We calculate the band gaps of 8 crystals that contain oxygen with PBEsol, using GPAW, and collect the values in the table below. For the structures, we rely on a prior relaxation with PBE. We take the mean atomic mass directly from the formula rather than from the calculations. Measured band gaps are usually larger than those that PBEsol gives.

```
crystal           structure  band gap (eV)  mean atomic mass (u)
AlHO2                  Pnma          5.486                    15
Ti2GeO6                  C2          3.712                    29
Sr2HfTiO6              I4/m          2.524                    50
SrSnO3     cubic perovskite          0.900                    51
LuNbO4                 P2/c          3.307                    55
TaNbAg2O6               R-3          1.428                    59
ZnCd4O5                I4/m          0.000                    60
BaHfO2                  R3m          0.000                    87
```

Where the band gap is larger, the mean atomic mass is mostly lower. The tendency does not hold for LuNbO4 and Sr2HfTiO6. With 3.307 eV against 2.524 eV, LuNbO4 has the larger band gap, yet its mean atomic mass is higher: 55 u against 50 u.